We report density and mean nearest-neighbour distance of 9 crystals that contain lead, all computed with SevenNet-l3i5+D3(BJ) using SevenNet.

| crystal | density (g/cm³) | mean nearest-neighbour distance (Å) |
|---|---|---|
| BaTi2PbO6 (R3m) | 6.9 | 2.0393 |
| ZrTiPb2O6 (R3m) | 7.9 | 2.0730 |
| CaHfTiPbO6 (I-4) | 7.5 | 2.0952 |
| NaHfNbPbO6 (F-43m) | 7.4 | 2.1831 |
| Sr2HfPbO6 (P4/mmm) | 7.4 | 2.2400 |
| Zn2GePbP4 (I-4) | 5.1 | 2.3781 |
| GePbAs2 (R3m) | 6.1 | 2.5332 |
| SnPbAs2 (R3m) | 5.9 | 2.6706 |
| ZrPbBr6 (P312) | 4.7 | 2.6982 |

Among these crystals, ZrPbBr6 shows the largest mean nearest-neighbour distance and BaTi2PbO6 the smallest, with 2.6982 Å and 2.0393 Å. Where the mean nearest-neighbour distance is larger, the density is usually lower. Counter to this, the density of CaHfTiPbO6 (7.5 g/cm³) is higher than that of BaTi2PbO6 (6.9 g/cm³), although CaHfTiPbO6 has the larger mean nearest-neighbour distance (2.0952 Å against 2.0393 Å).